# Results for crystals that contain antimony, Young's modulus, volume per atom and bulk modulus

Here are calculated values for 9 crystals that contain antimony, covering Young's modulus, volume per atom and bulk modulus, obtained with MACE-MPA-0+D3(BJ) using MACE 0.3.16.

| crystal | Young's modulus (GPa) | volume per atom (Å³) | bulk modulus (GPa) |
|---|---|---|---|
| GaIn3Sb4 (Pm) | 52.12 | 33.108 | 47 |
| Ga3In3Sb4As2 (Cm) | 55.89 | 29.531 | 51 |
| AlGa4Sb5 (I-4m2) | 67.03 | 28.735 | 56 |
| YBiSbBrO4 (I4/mmm) | 114.16 | 16.579 | 90 |
| NaSbP2Se6 (C2) | 23.56 | 25.716 | 25 |
| Bi5Sb3Se12 (Pm) | 36.37 | 27.704 | 34 |
| GeSnSb4Te8 (Cm) | 43.35 | 30.968 | 41 |
| BiSbTe2Se (Pm) | 42.70 | 31.137 | 34 |
| Al2GaIn5Sb2P6 (Pm) | 59.39 | 25.431 | 67 |

YBiSbBrO4 has the highest bulk modulus in the table at 90 GPa, while NaSbP2Se6 has the lowest at 25 GPa. On the whole, a higher bulk modulus goes along with a higher Young's modulus in this set. The trend breaks for Al2GaIn5Sb2P6 relative to AlGa4Sb5, where a higher bulk modulus (67 GPa rather than 56 GPa) comes with a Young's modulus that is lower, namely 59.39 GPa rather than 67.03 GPa.